Calculated outward shift of the neighbours and defect formation energy of point defects in crystals that contain molybdenum

Calculations with SevenNet-l3i5+D3(BJ) in SevenNet gave the outward shift of the neighbours and defect formation energy of 10 point defects in crystals that contain molybdenum, which are collected in the table below.

| crystal | crystal structure | defect | mean outward shift of neighbours (Å) | defect formation energy (eV) |
|---|---|---|---|---|
| Mo2TeSeS2 | P3m1 | Se vacancy, cell of 23 atoms | 0.103 | 2.44 |
| Mo2SeS3 | P3m1 | S-on-Mo antisite (next to 6 S), cell of 24 atoms | 0.096 | 5.57 |
| WMoTeS3 | P3m1 | S vacancy (site 2 of 3), cell of 23 atoms | 0.081 | 3.17 |
| MoS2 | R3m | S vacancy (site 2 of 2), +1.5% biaxial strain in the (0001) plane, cell of 35 atoms | 0.061 | 1.59 |
| W2Mo2Se5S3 | P3m1 | S vacancy (site 3 of 3), cell of 35 atoms | 0.043 | 3.20 |
| WMoSe4 | P-6m2 | Mo-on-W antisite, cell of 24 atoms | −0.003 | −0.34 |
| MoSeS | P-6m2 | S-on-Se antisite, cell of 24 atoms | −0.015 | −0.46 |
| WMoTeSe3 | P3m1 | Se vacancy (site 6 of 6), cell of 35 atoms | −0.043 | 3.00 |
| WMo3S8 | Pmm2 | Mo vacancy (site 2 of 3), cell of 23 atoms | −0.052 | 5.03 |
| MoSe2 | P6_3/mmc | Mo vacancy, cell of 23 atoms | −0.060 | 3.61 |

No clear relation between the defect formation energy and the outward shift of the neighbours was apparent in this table. No crystal in the table exceeded the S-on-Mo antisite in Mo2SeS3 in defect formation energy (5.57 eV), and none fell below the S-on-Se antisite in MoSeS (−0.46 eV).